### Films that contain germanium and their mean nearest-neighbour distance and surface energy

The table below lists the mean nearest-neighbour distance and surface energy of 11 films that contain germanium, all calculated at the PBEsol level with GPAW.

```
crystal         crystal structure    film  mean nearest-neighbour distance (Å)  surface energy (J/m²)
GeSnTe2(010)                   Cm   4.3 Å                                2.803                    0.3
Sc2GeTe4(100)               I-4m2   8.7 Å                                2.787                    0.4
Ge2SnTe3(010)                  Cm   6.4 Å                                2.722                    0.4
GeSnO4(110)                I4_1md   4.6 Å                                1.881                    1.1
ZrGe(001)               rock salt  16.2 Å                                2.673                    1.1
Si3Ge3SnC(010)                 Cm   7.6 Å                                2.139                    1.1
ScVGe4(110)                  F222   8.7 Å                                2.548                    1.4
YCu2Ge2(100)               I4/mmm   4.0 Å                                2.508                    1.5
Pd5PtGe3(010)                Amm2   5.8 Å                                2.471                    1.6
RuGe(110)               CsCl type   4.2 Å                                2.568                    1.7
ZnGeN2(010)                Pna2_1   9.6 Å                                1.872                    1.8
```

There is a general tendency for the surface energy to be lower in those crystals whose mean nearest-neighbour distance is larger. Compare RuGe(110) with GeSnO4(110). With 2.568 Å against 1.881 Å, RuGe(110) has a larger mean nearest-neighbour distance, yet its surface energy of 1.7 J/m² is higher than the 1.1 J/m² of GeSnO4(110). GeSnO4(110) and ZnGeN2(010) have almost the same mean nearest-neighbour distance (1.881 Å and 1.872 Å), but clearly different surface energies: 1.1 J/m² and 1.8 J/m². For the other crystals the mean surface energy is 1.4 J/m², while for the 3 that contain tellurium it is 0.4 J/m². The surface energy is highest for ZnGeN2(010), with 1.8 J/m², and lowest for GeSnTe2(010), with 0.3 J/m².